# Computed band gap, ionisation energy and electron affinity in films with (100) faces

The table below lists the band gap, ionisation energy and electron affinity of 8 films with (100) faces, which I calculated with revPBE in SIESTA. These values rest on structures that had already been relaxed, using PBEsol rather than the present method.

```
crystal          crystal structure                    film  band gap (eV)  ionisation energy (eV)  electron affinity (eV)
NaLiAsPN4(100)                 I-4                   9.9 Å           1.29                     4.2                   2.910
Sc3AlIn2N6(100)               C2/m                  14.3 Å           0.45                     3.6                   3.096
ZrTiO4(100)                   C2/m                   5.1 Å           2.32                     5.4                   3.099
ZrO2(100)                        –  10 Å, O at the surface           3.60                     7.0                   3.416
Pb4TeSe3(100)                 C2/m                  21.4 Å           0.66                     4.9                   4.242
MgGeO3(100)                   C2/m                  12.4 Å           3.13                     7.6                   4.510
Ga2O3(100)                    C2/m                   6.0 Å           2.35                     6.9                   4.529
Mg2SiSnN4(100)                 I-4                  11.8 Å           0.20                     4.9                   4.646
```

As a rough rule, the higher the ionisation energy, the larger the band gap, with some exceptions. Not every pair fits. For Mg2SiSnN4(100) and NaLiAsPN4(100) the ionisation energy is 4.9 eV and 4.2 eV, the band gap 0.20 eV and 1.29 eV, so Mg2SiSnN4(100) has the smaller band gap in spite of its higher ionisation energy. Among the 4 crystals that contain oxygen, the band gap averages 2.85 eV. Among the others it averages 0.65 eV.